# Data set: volume per atom and density of crystals of space group I4/mmm that contain chlorine

VASP was used with PBE to calculate the volume per atom and density of the 9 crystals of space group I4/mmm that contain chlorine tabulated below. Mean atomic mass depends only on the formula, so it is listed as given rather than computed.

```
crystal     volume per atom (Å³)  density (g/cm³)  mean atomic mass (u)
AlClF2                     18.00              2.3                  25.1
Al2SiCl2                   19.90              2.6                  30.6
Na2GaCl3                   31.27              2.0                  37.0
PdCl4                      27.94              3.0                  49.6
SrCl2                      29.07              3.0                  52.8
WCl2F2                     13.71              7.1                  58.5
RbLa2Cl2                   40.44              3.6                  86.8
Cs2PbI2Cl2                 46.25              4.1                 114.0
Bi2Cl                      29.36              8.5                 151.1
```

There is a broad tendency for a higher density to go with a higher mean atomic mass. The trend does not hold for AlClF2 and Na2GaCl3. Although AlClF2 has the higher density of the two (2.3 g/cm³ versus 2.0 g/cm³), its mean atomic mass of 25.1 u is lower than that of Na2GaCl3 (37.0 u).

Density is mean atomic mass over volume per atom, so the lower density of Na2GaCl3 comes from the extra room its atoms take up (31.27 Å³, against 18.00 Å³ for AlClF2), even though they are heavier. Of the crystals listed, Na2GaCl3 has the lowest density (2.0 g/cm³) and Bi2Cl the highest (8.5 g/cm³).